# Calculated formation energy, basal-plane product of resistivity and mean free path and volume per atom of crystals of space group R3m

The following table contains calculated formation energy, basal-plane product of resistivity and mean free path and volume per atom for 9 crystals of space group R3m. The calculations used PBE as implemented in VASP. Unlike the other columns, the mean atomic mass is obtained directly from the formula and not from the calculations.

```
crystal	formation energy (eV/atom)	basal-plane product of resistivity and mean free path (×10⁻¹⁶ Ω m²)	volume per atom (Å³)	mean atomic mass (u)
TiMoC	-0.44	14.8	12.80	51.94
TiWMoC2	-0.25	11.6	11.75	70.34
TiMoN	-0.78	11.6	12.31	52.61
Al3CuAg	-0.02	11.0	15.75	50.47
HfWMoC2	-0.23	9.2	12.75	96.46
ZrWMoC2	-0.20	9.1	12.97	79.01
Al2CoNi	-0.10	8.5	13.03	42.90
AlCoNi2	-0.10	7.9	11.63	50.83
Co2Cu2Pt	0.10	6.2	12.60	88.01
```

Of the crystals listed, TiMoC has the largest basal-plane product of resistivity and mean free path (14.8 ×10⁻¹⁶ Ω m²) and Co2Cu2Pt the smallest (6.2 ×10⁻¹⁶ Ω m²). In general, the formation energy is lower where the basal-plane product of resistivity and mean free path is larger.

Al3CuAg and ZrWMoC2 are one exception. Al3CuAg has the larger basal-plane product of resistivity and mean free path of the two, 11.0 ×10⁻¹⁶ Ω m² compared with 9.1 ×10⁻¹⁶ Ω m², while its formation energy, −0.02 eV/atom, is higher than that of ZrWMoC2, −0.20 eV/atom. The basal-plane product of resistivity and mean free path neither rises nor falls throughout the series TiWMoC2 11.6 ×10⁻¹⁶ Ω m², ZrWMoC2 9.1 ×10⁻¹⁶ Ω m², HfWMoC2 9.2 ×10⁻¹⁶ Ω m², where a single element moves down its group.